Calculated minimum direct gaps for crystals that contain tungsten

The table below lists minimum direct gaps for 11 crystals that contain tungsten, calculated with G0W0@PBE in ABINIT. All structures had been relaxed with PBE+D3(BJ) before these calculations. The mean atomic mass column is derived from the formula and was not calculated.

| crystal | structure | minimum direct gap (eV) | mean atomic mass (u) |
|---|---|---|---|
| WTeS | P6_3mc | 1.85 | 114.50 |
| WMoO4 | P-6m2 | 2.01 | 57.30 |
| WMoTe2S2 | P3m1 | 1.71 | 99.85 |
| WMoTeS3 | P3m1 | 1.67 | 83.93 |
| WMoSe2S2 | Pm | 1.79 | 83.64 |
| W2Se3S | P3m1 | 1.78 | 106.11 |
| W2TeS3 | P3m1 | 1.56 | 98.58 |
| WSe2 | P6_3/mmc | 2.03 | 113.93 |
| WTeS | P-3m1 | 1.94 | 114.50 |
| WMoSeS3 | P3m1 | 2.08 | 75.82 |
| WMoSe4 | P-6m2 | 1.76 | 99.28 |

Values of minimum direct gap range from 1.56 eV for W2TeS3 to 2.08 eV for WMoSeS3. Knowing minimum direct gap gives no clear indication of mean atomic mass for these crystals.